Below are 11 point defects in crystals that contain titanium with their density of states near the Fermi level and outward shift of the neighbours. We computed them with r2SCAN, using the unnamed plane-wave code.

```
crystal	crystal structure	defect	DOS within 0.4 eV of the Fermi level (states/eV per atom)	mean outward shift of neighbours (Å)
TiReSi	P-62m	Re-on-Si antisite (6-fold site), cell of 27 atoms	0.3	0.079
LiTi2O4	spinel	O vacancy, cell of 27 atoms	0.4	0.048
Zr2HfTiSi4	Pm	Zr-on-Ti antisite, cell of 32 atoms	0.3	0.046
TiCuW	P3m1	W-on-Ti antisite, cell of 27 atoms	0.9	-0.009
Ti4HgPbC2	P-6m2	C vacancy, cell of 31 atoms	0.5	0.078
TiB	Pnma	Ti vacancy, cell of 31 atoms	0.5	0.027
TiWC2	P-6m2	Ti-on-W antisite, cell of 32 atoms	0.3	0.019
Ti10Si3Ge3	P-62m	Ge vacancy, cell of 31 atoms	0.8	-0.026
LiTiO2	R-3m	O vacancy, cell of 27 atoms	0.4	0.041
TiTaC	Imma	C vacancy (next to 2 Ta and 4 Ti), cell of 23 atoms	0.7	0.008
TiTaCN	R3m	Ta vacancy, cell of 27 atoms	0.3	0.062
```

Crystals with a larger outward shift of the neighbours mostly have a lower density of states near the Fermi level. Not all crystals follow this. The C vacancy in Ti4HgPbC2 has a larger outward shift of the neighbours than the Ti-on-W antisite in TiWC2, 0.078 Å against 0.019 Å. Its density of states near the Fermi level, 0.5 states/eV per atom, is still higher than the 0.3 states/eV per atom of the Ti-on-W antisite in TiWC2. The Re-on-Si antisite in TiReSi has the largest outward shift of the neighbours, at 0.079 Å. The Ge vacancy in Ti10Si3Ge3 has the smallest outward shift of the neighbours, at −0.026 Å.